Project table of crystals that contain vanadium with Poisson's ratio, elastic constant C33 and elastic constant C12

The table below lists the Poisson's ratio, elastic constant C33 and elastic constant C12 of 13 crystals that contain vanadium, all calculated with PET-OMat-S in UPET.

| crystal | Poisson's ratio | C33 (GPa) | C12 (GPa) |
|---|---|---|---|
| VMo3N4 (P-3m1) | 0.2457 | 743.17 | 213 |
| V5CN4 (I4/m) | 0.2907 | 615.95 | 236 |
| TaVC2 (I4_1/amd) | 0.2457 | 596.52 | 153 |
| VCrN2 (P4/mmm) | 0.3070 | 537.63 | 238 |
| ZrVN2 (R-3m) | 0.2670 | 393.66 | 141 |
| ZrTiVN3 (P3m1) | 0.2795 | 389.64 | 138 |
| ZrV4N5 (R-3m) | 0.3108 | 388.03 | 172 |
| Sr2VSbO6 (P4/mmm) | 0.2579 | 304.58 | 97 |
| V3Al3N8 (P-6) | 0.3732 | 290.02 | 142 |
| Hf2VMn4W (R-3m) | 0.3258 | 267.33 | 132 |
| VSiGe (P4/nmm) | 0.2252 | 238.67 | 152 |
| V2MnCoSb2 (R3m) | 0.2827 | 187.39 | 77 |
| Y3V3Tl2C2 (P-4m2) | 0.2368 | 178.95 | 35 |

The highest Poisson's ratio belongs to V3Al3N8, with 0.3732, and the lowest Poisson's ratio to VSiGe, with 0.2252. In this table, the Poisson's ratio and the elastic constant C12 show no clear relation to each other.